### Table of maximum atomic spin moment and maximum gap near the Fermi level for point defects in crystals that contain oxygen

The table below lists maximum atomic spin moment and maximum gap near the Fermi level for 11 point defects in crystals that contain oxygen. These are calculated values, obtained with r2SCAN using VASP.

```
crystal    crystal structure                                      defect  max. spin moment of an atom (μB)  max. gap near the Fermi level (eV)
ZnAg2SiO4                 Pc                  Cu-doped, cell of 32 atoms                             0.645                                0.68
Na2NiO2                 Immm                  Cu-doped, cell of 35 atoms                             0.576                                0.98
SrBi2O6                P-31m         Sr-on-Bi antisite, cell of 27 atoms                             0.386                                1.22
TaNb2VO10               Amm2                                      25% Ti                             0.243                                1.51
BaTe2O6                 Cmcm                   K-doped, cell of 36 atoms                             0.183                                1.63
LiNbO3                   R3c                                    7.14% Te                             0.208                                2.37
Sc2GaInO6                 R3                In vacancy, cell of 39 atoms                             0.546                                3.10
HfSiN2O                 P2_1                  Ga-doped, cell of 30 atoms                             0.453                                3.80
Na2TaNbO6                 C2  Na vacancy (site 2 of 2), cell of 29 atoms                             0.159                                4.18
AlGaO3                   R32                                    12.5% Zn                             0.114                                4.39
HfSiO4              I4_1/amd                                      25% Al                             0.131                                5.76
```

The maximum gap near the Fermi level and the maximum atomic spin moment broadly run in opposite directions here. A larger maximum gap near the Fermi level usually means a smaller maximum atomic spin moment, though not in every case. An example that does not fit is the In vacancy in Sc2GaInO6 against TaNb2VO10 with 25% Ti: 3.10 eV against 1.51 eV in maximum gap near the Fermi level, but 0.546 μB against 0.243 μB in maximum atomic spin moment, so the maximum atomic spin moment of the In vacancy in Sc2GaInO6 is larger. A similar case is Ga-doped HfSiN2O against K-doped BaTe2O6. The maximum gap near the Fermi level of Ga-doped HfSiN2O is larger (3.80 eV versus 1.63 eV), but its maximum atomic spin moment of 0.453 μB is larger than the 0.183 μB of K-doped BaTe2O6. HfSiO4 with 25% Al has the largest maximum gap near the Fermi level, at 5.76 eV, while Cu-doped ZnAg2SiO4 has the smallest, at 0.68 eV.